In the following table, 10 crystals of space group I-42m are compared by their effective hole mass and minimum direct gap, as calculated with r2SCAN in the unnamed plane-wave code.

```
crystal     hole mass (mₑ)  minimum direct gap (eV)
BeAl2SiAs4             0.3                      1.5
BaZr2PbO6              1.2                      3.9
Zn2GaCuS4              0.5                      1.7
ZnGa2SnN4              0.3                      1.1
Al4GeSb2Se             0.2                      1.1
BaCaHf2O6              1.3                      4.7
Cu2AgPSe4              0.2                      0.5
LaScAl2O6              1.1                      3.5
SrAl2SnO6              1.3                      1.5
MgCd2HgSe4             0.3                      1.1
```

Values of the minimum direct gap extend from 4.7 eV in the case of BaCaHf2O6 to 0.5 eV in the case of Cu2AgPSe4. As a rule, though with some exceptions, the effective hole mass is larger for crystals whose minimum direct gap is larger. The tendency does not hold for LaScAl2O6 and SrAl2SnO6: LaScAl2O6 has the larger minimum direct gap of the two, 3.5 eV against 1.5 eV, but its effective hole mass, 1.1 mₑ, is smaller than that of SrAl2SnO6, 1.3 mₑ. For the 4 crystals that contain oxygen, the mean minimum direct gap comes to 3.4 eV, whereas the other crystals average 1.2 eV.